We ran mBJ calculations in VASP for 9 crystals that contain indium. The table shows the resulting minimum direct gaps. The crystal structures were relaxed beforehand with another method, LDA. The column with mean atomic mass is not a result of the calculations. It follows directly from the formula.

| crystal | mean atomic mass (u) | minimum direct gap (eV) |
|---|---|---|
| Al5InN6 (P3m1) | 27.81 | 2.354 |
| Al5InN6 (P-3m1) | 27.81 | 4.484 |
| Y2Sc4InN7 (Cm) | 40.75 | 1.853 |
| ScInO3 (P3m1) | 41.55 | 4.090 |
| Al2InP3 (P3m1) | 43.62 | 2.817 |
| YSc2In2N5 (R3m) | 47.85 | 2.058 |
| AlIn3N4 (Cm) | 53.43 | 1.472 |
| GaIn2N3 (P3m1) | 56.90 | 1.195 |
| GaIn3N4 (Cm) | 58.78 | 1.204 |

The minimum direct gap spans from 1.195 eV for GaIn2N3 to 4.484 eV for Al5InN6 (P-3m1). As a rule, a higher mean atomic mass comes with a smaller minimum direct gap. There may be exceptions. Take ScInO3 and Al5InN6 (P3m1). The mean atomic mass of ScInO3 is higher (41.55 u vs. 27.81 u), but its minimum direct gap is larger (4.090 eV vs. 2.354 eV). This goes against the trend.